### Computed effective electron mass and mean nearest-neighbour distance of selected crystals of three elements

The following effective electron mass and mean nearest-neighbour distance of 8 crystals of three elements come from calculations I ran in VASP with HSE06+D3.

```
crystal	structure	electron mass (mₑ)	mean nearest-neighbour distance (Å)
H12C11S	P-1	4.2	1.1661
InBiSe3	R3m	0.2	2.7759
InSbSe	Pm	0.3	2.6975
Bi2TeSe2	R-3m	0.1	2.9285
InSiTe3	P-31m	0.3	2.5610
In2TeSe	P-3m1	0.1	2.7376
InSbS	Pm	0.3	2.6152
GaBN2	P-6m2	0.8	1.6819
```

I find the largest value of mean nearest-neighbour distance for Bi2TeSe2, 2.9285 Å, and the smallest for H12C11S, 1.1661 Å. As a rule, a larger mean nearest-neighbour distance goes with a smaller effective electron mass here, with some exceptions. InBiSe3 goes against this. Its mean nearest-neighbour distance is larger than that of In2TeSe (2.7759 Å against 2.7376 Å), yet its effective electron mass is larger (0.2 mₑ against 0.1 mₑ).